Crystals that contain molybdenum: formation energy, Young's modulus and bulk modulus

Using UPET at the PET-OMat-S level, we calculated the formation energy, Young's modulus and bulk modulus of 11 crystals that contain molybdenum. The values are listed below.

| crystal | structure | formation energy (eV/atom) | Young's modulus (GPa) | bulk modulus (GPa) |
|---|---|---|---|---|
| Ni4WMo | C2/m | -0.088 | 265.26 | 230.5 |
| TaMo2 | P4/mmm | -0.144 | 225.30 | 232.5 |
| Ta2WMoSi8 | Cmm2 | -0.397 | 340.31 | 191.0 |
| Pt2WMo5 | P-4m2 | -0.104 | 208.59 | 252.3 |
| AlNi2Mo | Heusler | -0.193 | 82.25 | 191.4 |
| FeMoSn | P6_3/mmc | 0.250 | 105.00 | 148.0 |
| Ta2NbCo8Mo | P3m1 | -0.143 | 256.40 | 206.1 |
| Hf2MoCN2 | Imm2 | -1.142 | 352.33 | 256.8 |
| W3MoSi7Ge | Amm2 | -0.308 | 367.20 | 205.5 |
| W2MoSi6 | C2/m | -0.383 | 384.17 | 211.0 |
| TiMo2N3 | P6_3/mmc | -0.835 | 480.50 | 313.1 |

The formation energy and the Young's modulus broadly move in opposite directions. A crystal with a higher formation energy will usually have a lower Young's modulus, though not always. The trend does not hold everywhere. Compare Ni4WMo and AlNi2Mo, with a formation energy of -0.088 eV/atom and -0.193 eV/atom respectively. Although Ni4WMo has the higher formation energy, its Young's modulus of 265.26 GPa is higher than the 82.25 GPa found for AlNi2Mo.